The table below lists the band gaps of 10 crystals that contain hafnium, calculated with LDA in VASP 6.6.1. All structures had been relaxed with PBEsol before these calculations were made. The mean atomic mass column is derived from the formula of each crystal, not calculated.

| crystal | structure | band gap (eV) | mean atomic mass (u) |
|---|---|---|---|
| Ba2ZrHfO6 | P4/mmm | 3.199 | 64 |
| Ce3HfO8 | C2/m | 1.911 | 61 |
| Hf2TiO6 | I4/mmm | 1.331 | 56 |
| ZrHfO4 | P-4m2 | 4.157 | 56 |
| HfTiN | Cmmm | 0.000 | 80 |
| ZrHfO4 | Pnc2 | 4.363 | 56 |
| CsHfBr3 | P6_3/mmc | 0.000 | 110 |
| Cs2HfTiBr6 | P-3m1 | 0.000 | 97 |
| HfTa2NbN4 | P2/m | 0.000 | 86 |
| HfSiO4 | Cmmm | 1.688 | 45 |

A larger band gap mostly goes with a lower mean atomic mass in this table. Compare Ba2ZrHfO6 and Hf2TiO6: the band gap is 3.199 eV for Ba2ZrHfO6 and 1.331 eV for Hf2TiO6, so Ba2ZrHfO6 has the larger band gap. Its mean atomic mass, however, is higher: 64 u against 56 u. The tendency fails for ZrHfO4 (P-4m2) and HfSiO4 too. Although the band gap of ZrHfO4 (P-4m2), 4.157 eV, is larger than that of HfSiO4, 1.688 eV, the mean atomic mass of ZrHfO4 (P-4m2), 56 u, is higher than that of HfSiO4, 45 u. Split the table into the 3 crystals that contain zirconium and the rest. The mean band gap is 3.906 eV for the first group and 0.704 eV for the second.